# Crystals that contain oxygen compared by formation energy and band gap

For 11 crystals that contain oxygen, the formation energy and band gap were calculated in VASP at the PBE level and are listed below.

```
crystal,structure,formation energy (eV/atom),band gap (eV)
ZnCdPbO4,Pmma,-1.0924,0.0
Zn2GePbO6,R3,-1.2568,0.2
SrCaSnPbO6,Cm,-1.9599,0.9
La2NiSiO6,P-1,-2.7132,1.2
RbLiNb2O6,R32,-2.4436,1.7
HfAl2CdO6,P-3m1,-2.6004,1.8
RbLaMgMoO6,F-43m,-2.4649,2.0
LuTaO4,C2,-3.2422,3.1
Ba2LaTaO6,C2/m,-3.1012,3.6
Sr2ZrHfO6,P4/mbm,-3.3563,3.8
CaMgO2,Fd-3m,-2.7617,4.0
```

By and large, formation energy decreases as band gap increases across these crystals. Against the tendency, RbLaMgMoO6 shows a larger band gap than La2NiSiO6 (2.0 eV vs. 1.2 eV), while its formation energy is higher (-2.4649 eV/atom vs. -2.7132 eV/atom). The same break in the pattern appears for CaMgO2 and LuTaO4. CaMgO2's band gap is larger, at 4.0 eV against 3.1 eV, whereas CaMgO2's formation energy is higher, at -2.7617 eV/atom against -3.2422 eV/atom. At the top of the formation energy range sits ZnCdPbO4 with -1.0924 eV/atom. At the bottom is Sr2ZrHfO6 with -3.3563 eV/atom. Not all of these crystals are known to be makeable. Calculations of this kind do not settle the question, and some exist only on paper.